# Maximum atomic spin moment and band gap on the k-point mesh calculated for crystals of space group Imm2

The following table reports calculated maximum atomic spin moment and band gap on the k-point mesh for 17 crystals of space group Imm2, obtained with r2SCAN in VASP. The geometries underlying these results were relaxed with PBE+U in a preceding step. Gaps under 0.1 eV are given as zero. The mean atomic mass listed in the table is not a calculated quantity but follows directly from the chemical formula.

```
crystal,max. spin moment of an atom (μB),gap on the k-point mesh (eV),mean atomic mass (u)
BaMnGa4O8,4.59,1.9,42.80
In2FeNiF7,4.22,0.9,43.38
TaNbFe2O8,4.11,1.7,42.79
MgFe5O8,4.07,0.0,30.82
CsZrFeO4,3.96,2.9,49.14
Rb2Fe2As2O7,3.95,2.3,41.88
Rb2Mn2Sb2O7,3.74,0.0,48.95
Li2CrFeF7,3.73,0.5,23.16
Fe2Pb4Bi2O13,3.56,0.0,74.59
VTlCu6O8,3.28,0.0,47.79
MgMn2Co2O8,2.97,1.2,29.23
BaCr4CdO8,2.89,0.1,41.84
RbHfNiO4,1.91,1.5,55.24
RbCrGaO4,1.89,1.1,38.74
SrCaV4O8,1.85,0.2,32.82
Cs2V2Bi2O7,1.79,0.4,69.05
Hf2V2Pb4O13,0.00,1.9,71.22
```

Of all entries, the maximum atomic spin moment is largest for BaMnGa4O8, at 4.59 μB, and smallest for Hf2V2Pb4O13, at 0.00 μB. Within this set, the mean atomic mass and the maximum atomic spin moment show no clear relation to each other. The mean maximum atomic spin moment is 1.73 μB among the 4 crystals that contain vanadium and 3.51 μB among the remaining ones.